### Calculated values of effective electron mass and mean nearest-neighbour distance, sheets that contain tellurium

The table lists the effective electron mass and mean nearest-neighbour distance of 6 sheets that contain tellurium, calculated with PBE in the unnamed code.

| crystal | electron mass (mₑ) | mean nearest-neighbour distance (Å) |
|---|---|---|
| InGeBiTe4 | 0.244 | 2.99 |
| Bi2Sb2Te3SeS2 | 0.113 | 2.84 |
| GaInTe2 | 0.127 | 2.72 |
| Sb2Te2Se | 0.100 | 3.01 |
| Sc2Sb2Te3SeS2 | 0.438 | 2.71 |
| BiSbTe3 | 0.094 | 3.08 |

- The mean nearest-neighbour distance mostly decreases as the effective electron mass increases, with some exceptions.
- Compare InGeBiTe4 and Bi2Sb2Te3SeS2: the effective electron mass is 0.244 mₑ for InGeBiTe4 and 0.113 mₑ for Bi2Sb2Te3SeS2, so InGeBiTe4 has the larger effective electron mass. Its mean nearest-neighbour distance is nevertheless larger, at 2.99 Å against 2.84 Å.
- Across the table, Sc2Sb2Te3SeS2 is at the top end of the effective electron mass range with 0.438 mₑ, and BiSbTe3 is at the bottom end with 0.094 mₑ.